Calculated elastic constant C44 and band gap of crystals that contain phosphorus

The table below lists elastic constant C44 and band gap for 8 crystals that contain phosphorus. All values were calculated with PBE in VASP.

```
crystal	C44 (GPa)	band gap (eV)
KAg2PS4 (I-42m)	16.76	1.243
In4Sb3P (P-43m)	26.83	0.000
YCd4PO4 (P4/mmm)	29.05	0.000
BaZnPF (P4/nmm)	31.05	0.440
LaP (rock salt)	33.70	0.000
In4As3P (P-43m)	35.01	0.000
Li3P (Fm-3m)	64.30	1.519
Zr2Co2SbP (R3m)	79.80	1.035
```

At the two ends of the elastic constant C44 range sit Zr2Co2SbP, with 79.80 GPa, and KAg2PS4, with 16.76 GPa. We find no clear connection between the elastic constant C44 and the band gap in this set. Some of the crystals considered here exist only on paper, and calculations like these cannot show whether all of them can be made.